Density, mean nearest-neighbour distance and formation energy for a set of crystals that contain selenium

All values in the table below are results of calculations with PBE in VASP 6.6.1. They give the density, mean nearest-neighbour distance and formation energy of 16 crystals that contain selenium.

```
crystal      structure  density (g/cm³)  mean nearest-neighbour distance (Å)  formation energy (eV/atom)
AgPb4Se4S4         R3m              6.1                                2.671                     -0.0553
TaVSe5          Pmn2_1              4.3                                2.331                     -0.4099
Cd2TeSe           Amm2              6.3                                2.770                     -0.3719
Ti3SeS2          P-6m2              5.1                                2.503                     -1.3548
Mg3HgGe2Se8         C2              4.6                                2.473                     -0.6519
In2Pt10SeC        Pmmm             16.7                                2.516                      0.0287
ZnPb3Se4          R-3m              7.7                                2.969                     -0.4910
Pb4Te3Se          R-3m              7.9                                3.223                     -0.4475
NaSe2N            Imm2              2.8                                1.958                      0.1938
CsGaSe3         P2_1/c              4.1                                2.676                     -0.8024
Cd3Se2S             Cc              5.1                                2.610                     -0.6233
Pb8TeSeS6         R-3m              7.5                                3.032                     -0.5212
TiSnSe4           Imma              5.2                                2.615                     -0.6745
Cd7Te6Se          R-3m              6.9                                3.020                     -0.2997
TaVSe5            Pmm2              4.3                                2.343                     -0.4113
Hg5Te3Se2        I-4m2              7.4                                2.796                     -0.1681
```

Of all crystals listed, Pb4Te3Se has the largest mean nearest-neighbour distance (3.223 Å) and NaSe2N the smallest (1.958 Å). A higher density goes, as a rule, with a larger mean nearest-neighbour distance. The tendency does not hold for In2Pt10SeC and Cd2TeSe. With a density of 16.7 g/cm³, In2Pt10SeC exceeds Cd2TeSe (6.3 g/cm³), but the mean nearest-neighbour distance of In2Pt10SeC, 2.516 Å, is smaller than that of Cd2TeSe, 2.770 Å. A further exception is Ti3SeS2, whose density of 5.1 g/cm³ is higher than the 4.1 g/cm³ of CsGaSe3, while its mean nearest-neighbour distance of 2.503 Å is smaller than that of CsGaSe3 (2.676 Å).